### Table of surface energy and mean nearest-neighbour distance for films that contain aluminium

This table holds 9 films that contain aluminium. Its columns give the surface energy and mean nearest-neighbour distance. All values came from MACE-MPA-0+D3(BJ) calculations in MACE.

```
crystal          crystal structure    film  surface energy (J/m²)  mean nearest-neighbour distance (Å)
AlN(110)               zinc blende   7.8 Å                   2.65                                1.852
Al4GaP5(100)                  Imm2   7.8 Å                   1.06                                2.324
GaAlP2(100)                 Pmn2_1   5.8 Å                   0.97                                2.319
Al2PN(11-20)                  P3m1   3.5 Å                   0.95                                1.912
Al5As3P2(11-20)                R3m   5.9 Å                   0.95                                2.368
Al4InSb4P(100)                 I-4   9.6 Å                   0.92                                2.566
AlSb(110)              zinc blende  13.1 Å                   0.74                                2.647
AlAs(001)                     Pa-3  10.4 Å                   0.71                                2.411
Al2SbP(11-20)                 P3m1  12.3 Å                   0.65                                2.418
```

A larger mean nearest-neighbour distance generally went with a lower surface energy. This was a tendency, not a strict rule. The tendency failed for Al4GaP5(100) and Al2PN(11-20). Al4GaP5(100) had a larger mean nearest-neighbour distance (2.324 Å against 1.912 Å). But its surface energy of 1.06 J/m² was higher than the 0.95 J/m² of Al2PN(11-20).